Work function and density of states near the Fermi level of films that contain tungsten

The table lists the work function and density of states near the Fermi level of 7 films that contain tungsten, calculated with PBE in CP2K 2026.2. The structures had been relaxed beforehand with PBEsol.

| crystal | crystal structure | film | work function (eV) | DOS within 0.2 eV of the Fermi level (states/eV per atom) |
|---|---|---|---|---|
| WMoB4(11-20) | R3m | 4.5 Å | 5.06 | 0.3 |
| WP2(010) | Cmc2_1 | 16.7 Å | 4.95 | 0.3 |
| Ta2WN3(10-10) | P-62m | 17.9 Å | 4.68 | 0.4 |
| W2MoSi5Ge(010) | Cm | 9.1 Å | 4.48 | 0.5 |
| WMoN(110) | Imma | 5.9 Å | 4.26 | 0.9 |
| HfWN2(11-20) | P-6m2 | 8.8 Å | 4.23 | 0.5 |
| AlWAs(110) | I4mm | 9.3 Å | 4.10 | 0.6 |

Across the table, work function and density of states near the Fermi level mostly move in opposite directions, a larger work function usually meaning a lower density of states near the Fermi level. Despite a work function of 4.26 eV, larger than the 4.23 eV of HfWN2(11-20), WMoN(110) has a density of states near the Fermi level of 0.9 states/eV per atom, which is higher than the 0.5 states/eV per atom of HfWN2(11-20). For the 3 crystals that contain nitrogen, the mean density of states near the Fermi level is 0.6 states/eV per atom, compared with 0.4 states/eV per atom for all other entries. With almost equal work functions, 4.26 eV for WMoN(110) and 4.23 eV for HfWN2(11-20), the two still differ clearly in density of states near the Fermi level: 0.9 states/eV per atom against 0.5 states/eV per atom.